**Crystals that contain gold: computed density of states near the Fermi level and Fermi velocity**

Below are the density of states near the Fermi level and Fermi velocity of 18 crystals that contain gold. These were computed, not measured. We used LDA (VWN) as run in FLEUR MaX-R8.1. A prior relaxation with PBE supplied the crystal structures. No calculation was needed for the mean atomic mass. The formula fixed it.

\begin{tabular}{lrrrr}
\hline
crystal & structure & DOS within 0.2 eV of the Fermi level (states/eV per atom) & mean atomic mass (u) & mean Fermi velocity (×10⁵ m/s) \\
\hline
AgAu2Sn & F-43m & 0.26 & 155.13 & 9.628 \\
Cu3Au & Cu3Au type & 0.27 & 96.90 & 8.551 \\
MgAu & CsCl type & 0.28 & 110.64 & 13.007 \\
YAuTeO & P3m1 & 0.32 & 107.37 & 2.928 \\
LiMgAuPd & F-43m & 0.33 & 83.66 & 8.333 \\
Au2PdSn & F-43m & 0.34 & 154.77 & 9.089 \\
CuAuSn2 & P-3m1 & 0.34 & 124.48 & 10.954 \\
MnAlAu2 & Heusler & 0.41 & 118.97 & 7.713 \\
LuInAu2 & Heusler & 0.42 & 170.93 & 9.036 \\
Au2Pt & I4/mmm & 0.46 & 196.34 & 7.568 \\
InAu2Sn & F-43m & 0.48 & 156.87 & 11.169 \\
NiAu2Sn & F-43m & 0.55 & 142.84 & 6.079 \\
AlAuN2 & R3m & 0.61 & 62.99 & 2.823 \\
AuPt & R-3m & 0.61 & 196.03 & 6.157 \\
Mn2ZnAu & P4/mmm & 0.73 & 93.06 & 3.757 \\
MnNi2Au & Pmm2 & 0.99 & 92.32 & 2.332 \\
MnAuIr2 & Pmm2 & 1.03 & 159.09 & 2.615 \\
TbInAu2 & Heusler & 2.66 & 166.92 & 1.469 \\
\hline
\end{tabular}

TbInAu2 had the highest density of states near the Fermi level in the table, 2.66 states/eV per atom. AgAu2Sn had the lowest, 0.26 states/eV per atom. Density of states near the Fermi level and Fermi velocity tended to move in opposite directions. A higher density of states near the Fermi level usually came with a lower Fermi velocity. An exception appeared with InAu2Sn. Its density of states near the Fermi level of 0.48 states/eV per atom exceeded the 0.32 states/eV per atom of YAuTeO. Its Fermi velocity of 11.169 ×10⁵ m/s was nonetheless higher than that of YAuTeO, which was 2.928 ×10⁵ m/s. Among the crystals that contain indium, 3 in all, the density of states near the Fermi level averaged 1.19 states/eV per atom. The remaining crystals averaged 0.50 states/eV per atom.